# Crystals that contain lutetium and their formation energy, density and effective hole mass

The table lists 6 crystals that contain lutetium. For each one it gives the formation energy, density and effective hole mass. All values were calculated with PBEsol in VASP.

| crystal | formation energy (eV/atom) | density (g/cm³) | hole mass (mₑ) |
|---|---|---|---|
| GdLuO3 (P-3m1) | -3.55 | 9.55 | 1.0 |
| La2LuYO6 (Pm) | -3.57 | 7.32 | 1.8 |
| LaLuAl2O6 (Pm) | -3.15 | 6.42 | 1.6 |
| Lu2S3 (R-3c) | -2.03 | 6.41 | 0.5 |
| Na3Lu2YS6 (C2/m) | -1.86 | 4.51 | 0.5 |
| Rb2LuTlCl6 (P4/mmm) | -1.78 | 3.66 | 0.2 |

La2LuYO6 has the largest effective hole mass in the table, with 1.8 mₑ. Rb2LuTlCl6 has the smallest effective hole mass, with 0.2 mₑ. Compare the effective hole mass and formation energy columns. Mostly, where the effective hole mass is larger, the formation energy is lower.

The trend is not strict. For LaLuAl2O6 the effective hole mass is 1.6 mₑ, for GdLuO3 it is 1.0 mₑ. So LaLuAl2O6 has the larger effective hole mass. But the formation energy of LaLuAl2O6 (-3.15 eV/atom) is higher than that of GdLuO3 (-3.55 eV/atom). Of the crystals listed, 3 contain oxygen. Their effective hole mass averages 1.5 mₑ, against 0.4 mₑ for the others.